**Mean nearest-neighbour distance and formation energy for crystals that contain vanadium**

For 13 crystals that contain vanadium, the table reports mean nearest-neighbour distance and formation energy. All entries come from LDA calculations run in SIESTA.

<table>
<tr><th>crystal</th><th>mean nearest-neighbour distance (Å)</th><th>formation energy (eV/atom)</th></tr>
<tr><td>TiVW (Imma)</td><td>2.65</td><td>0.02</td></tr>
<tr><td>V2Al (I4/mmm)</td><td>2.53</td><td>-0.18</td></tr>
<tr><td>VRu (CsCl type)</td><td>2.56</td><td>-0.22</td></tr>
<tr><td>HfVSiGe (Pmm2)</td><td>2.61</td><td>-0.35</td></tr>
<tr><td>VNi3Si3Ge (Pm)</td><td>2.32</td><td>-0.41</td></tr>
<tr><td>ZrTi2VC4 (C2/m)</td><td>2.12</td><td>-0.81</td></tr>
<tr><td>ZrV5CN5 (P3m1)</td><td>2.05</td><td>-1.50</td></tr>
<tr><td>Hf2V2N3 (R3m)</td><td>2.09</td><td>-1.76</td></tr>
<tr><td>Ta3Nb2VN6 (P3)</td><td>2.03</td><td>-1.79</td></tr>
<tr><td>V2MoSnO8 (Immm)</td><td>1.94</td><td>-2.38</td></tr>
<tr><td>TaVMo2O11 (R3m)</td><td>1.77</td><td>-2.50</td></tr>
<tr><td>TaVWMoO11 (R3m)</td><td>1.78</td><td>-2.54</td></tr>
<tr><td>Hf2TiVO8 (C222)</td><td>1.94</td><td>-3.56</td></tr>
</table>

Among all entries, TiVW shows the largest mean nearest-neighbour distance (2.65 Å) and TaVMo2O11 the smallest (1.77 Å). Formation energy and mean nearest-neighbour distance tend to rise together here: where the formation energy is higher, the mean nearest-neighbour distance is usually larger too.

V2Al and HfVSiGe run against this tendency: V2Al has the higher formation energy of the two (-0.18 eV/atom against -0.35 eV/atom), yet its mean nearest-neighbour distance is smaller (2.53 Å against 2.61 Å). The comparison of TaVMo2O11 with Hf2TiVO8 runs against the tendency too: formation energy is -2.50 eV/atom for TaVMo2O11 and -3.56 eV/atom for Hf2TiVO8, so TaVMo2O11 has the higher formation energy, but mean nearest-neighbour distance is 1.77 Å for TaVMo2O11 and 1.94 Å for Hf2TiVO8, which makes it smaller for TaVMo2O11.